Computed longitudinal speed of sound and elastic constant C33 of crystals of space group P3m1

Calculations with SevenNet-0 in SevenNet supplied the longitudinal speed of sound and elastic constant C33 shown here for 10 crystals of space group P3m1.

\begin{tabular}{lrr}
\hline
crystal & longitudinal speed of sound (km/s) & C33 (GPa) \\
\hline
Zn2Cd2TeSe3 & 3.474 & 78.2 \\
Zn5PbSe6 & 3.545 & 91.0 \\
ZnInNiAs & 3.705 & 105.1 \\
Ti2CuAg & 4.406 & 193.9 \\
MgCdNF & 4.568 & 110.3 \\
MgNiCu & 5.057 & 190.7 \\
MgCo7O8 & 5.297 & 134.4 \\
AlGa2P3 & 5.730 & 120.7 \\
TiMoC & 6.943 & 363.3 \\
SiC & 10.778 & 420.5 \\
\hline
\end{tabular}

At 420.5 GPa, the elastic constant C33 of SiC is the highest listed. Zn2Cd2TeSe3 sits at the other end with 78.2 GPa. Across the table, elastic constant C33 mostly increases along with longitudinal speed of sound, so a higher longitudinal speed of sound tends to mean a higher elastic constant C33. For AlGa2P3 (longitudinal speed of sound 5.730 km/s, elastic constant C33 120.7 GPa) and Ti2CuAg (longitudinal speed of sound 4.406 km/s, elastic constant C33 193.9 GPa), the tendency fails: the higher longitudinal speed of sound belongs to AlGa2P3, yet its elastic constant C33 is lower. Splitting the table, the 3 crystals that contain zinc average 91.4 GPa in elastic constant C33, while the others average 219.1 GPa.